### Crystals of three elements: calculated mean nearest-neighbour distance, transverse speed of sound, minimum optical phonon frequency and density

Calculations with PBEsol in the unnamed plane-wave code yielded the mean nearest-neighbour distance, transverse speed of sound, minimum optical phonon frequency and density of 18 crystals of three elements, which are listed below.

| crystal | mean nearest-neighbour distance (Å) | transverse speed of sound (km/s) | min. optical phonon at Γ (cm⁻¹) | density (g/cm³) |
|---|---|---|---|---|
| GaBP2 (R3m) | 2.0681 | 4.609 | 123.68 | 3.785 |
| Sc3AlCu2 (P4/mmm) | 2.7898 | 3.164 | 99.21 | 4.612 |
| Ga2GeTe (I-42d) | 2.5093 | 2.372 | 53.65 | 5.369 |
| CoRuSi4 (C2/m) | 2.2958 | 3.436 | 124.33 | 5.620 |
| BaCd2P2 (P-3m1) | 2.7512 | 2.475 | 67.91 | 5.707 |
| Al2CoCu (Cmme) | 2.4805 | 3.926 | 108.92 | 6.044 |
| NbV5C3 (P31m) | 2.0061 | 3.566 | 203.47 | 6.345 |
| Al2CoRh (C2/m) | 2.4932 | 3.199 | 149.44 | 6.948 |
| NbNi4P2 (P4_2/mnm) | 2.2544 | 3.478 | 126.85 | 8.071 |
| Nb4CN2 (I4/mmm) | 2.1380 | 4.409 | 153.68 | 8.195 |
| VIrO4 (Cmmm) | 1.9200 | 3.312 | −64.02 | 8.401 |
| CuAgSn (half-Heusler) | 2.6306 | 1.655 | 121.44 | 8.594 |
| GaNiCu (P3m1) | 2.4595 | 2.290 | 106.42 | 8.755 |
| Al3AuRu2 (P4/mmm) | 2.5705 | 3.223 | 77.49 | 9.539 |
| YTaN2 (P6_3/mmc) | 2.2522 | 4.096 | 99.04 | 10.458 |
| CoRuMo2 (P4/mmm) | 2.6263 | 3.439 | 143.81 | 10.865 |
| TaMoC2 (P-3m1) | 2.2156 | 4.225 | 145.63 | 11.499 |
| Hf3CdN4 (Pm-3m) | 2.2744 | 3.472 | 107.67 | 12.418 |

The mean nearest-neighbour distance tends to be smaller where the transverse speed of sound is higher, although the trend is not strict. Not all crystals follow this pattern. The transverse speed of sound is higher for Al2CoCu (3.926 km/s) than for VIrO4 (3.312 km/s), whereas the mean nearest-neighbour distance of Al2CoCu (2.4805 Å) is larger than that of VIrO4 (1.9200 Å). The 3 crystals that contain carbon have a mean transverse speed of sound of 4.067 km/s, compared with 3.210 km/s for the remainder. Imaginary phonon frequencies appear in the table with a negative sign. A structure with at least one such frequency is not stable in the form considered.